## Calculated band gap, ionisation energy and electron affinity for films that contain chlorine

Using GPAW at the HSE06@PBE level, we calculated the band gap, ionisation energy and electron affinity of 9 films that contain chlorine. The values are listed below. Each crystal structure was first relaxed with PBEsol, and the calculations were then performed on the relaxed structures.

```
crystal          crystal structure    film  band gap (eV)  ionisation energy (eV)  electron affinity (eV)
LiCl(110)                rock salt   9.0 Å          6.272                    7.59                    1.32
NaAgBrCl(11-20)                R3m   4.1 Å          3.986                    6.84                    2.85
BaCl2(001)                    Pnma  18.7 Å          6.402                    7.53                    1.13
Cs2SnCl6(110)                Fm-3m   3.7 Å          4.543                    8.04                    3.50
Li5BrCl4(010)                 Immm   5.1 Å          5.960                    7.12                    1.16
Cs2TeCl6(111)                Fm-3m  18.1 Å          3.477                    6.55                    3.07
Li3AgPCl(11-20)                R3m  10.6 Å          2.291                    4.94                    2.65
NaLiCl2(11-20)                R-3m   9.4 Å          5.919                    7.37                    1.45
NaCl(001)                rock salt  11.2 Å          6.370                    7.73                    1.36
```

Of the crystals in the table, BaCl2(001) has the largest band gap (6.402 eV) and Li3AgPCl(11-20) the smallest band gap (2.291 eV). The electron affinity and the band gap broadly move in opposite directions. A crystal with a larger electron affinity will usually have a smaller band gap, though not always. The trend does not hold everywhere. Compare Cs2SnCl6(110) and Li3AgPCl(11-20), with an electron affinity of 3.50 eV and 2.65 eV respectively. Although Cs2SnCl6(110) has the larger electron affinity, its band gap of 4.543 eV is larger than the 2.291 eV found for Li3AgPCl(11-20).